# Calculated shear modulus and Poisson's ratio, crystals of three elements

For 9 crystals of three elements I ran PET-OMAD-S+D3(BJ) calculations in UPET 0.3.1. The table gives the resulting shear modulus and Poisson's ratio. The mean atomic mass is not a calculated result. It follows from the formula.

```json
[
  {"crystal": "ZnCd3Se4 (Cm)", "mean atomic mass (u)": 89.8, "shear modulus (GPa)": 15.59, "Poisson's ratio": 0.3761},
  {"crystal": "Zn6Se5S (Cm)", "mean atomic mass (u)": 68.3, "shear modulus (GPa)": 28.79, "Poisson's ratio": 0.3193},
  {"crystal": "Zn3Te2Se (Imm2)", "mean atomic mass (u)": 88.4, "shear modulus (GPa)": 24.44, "Poisson's ratio": 0.3163},
  {"crystal": "Al5As2P3 (Imm2)", "mean atomic mass (u)": 37.8, "shear modulus (GPa)": 39.53, "Poisson's ratio": 0.2903},
  {"crystal": "Ga4As3P (Amm2)", "mean atomic mass (u)": 66.8, "shear modulus (GPa)": 39.47, "Poisson's ratio": 0.2732},
  {"crystal": "HfSnCl8 (P-1)", "mean atomic mass (u)": 58.1, "shear modulus (GPa)": 7.98, "Poisson's ratio": 0.2539},
  {"crystal": "WMo3S8 (Pmm2)", "mean atomic mass (u)": 60.7, "shear modulus (GPa)": 51.72, "Poisson's ratio": 0.2382},
  {"crystal": "B4As3N (P-43m)", "mean atomic mass (u)": 35.3, "shear modulus (GPa)": 133.74, "Poisson's ratio": 0.2018},
  {"crystal": "Si5SnC6 (P31m)", "mean atomic mass (u)": 27.6, "shear modulus (GPa)": 158.72, "Poisson's ratio": 0.1924}
]
```

The shear modulus ranges from 7.98 GPa for HfSnCl8 to 158.72 GPa for Si5SnC6. Crystals with a higher mean atomic mass mostly have a lower shear modulus. Compare Zn6Se5S and HfSnCl8. The mean atomic mass of Zn6Se5S is higher (68.3 u against 58.1 u), but its shear modulus, 28.79 GPa, is higher than that of HfSnCl8, 7.98 GPa.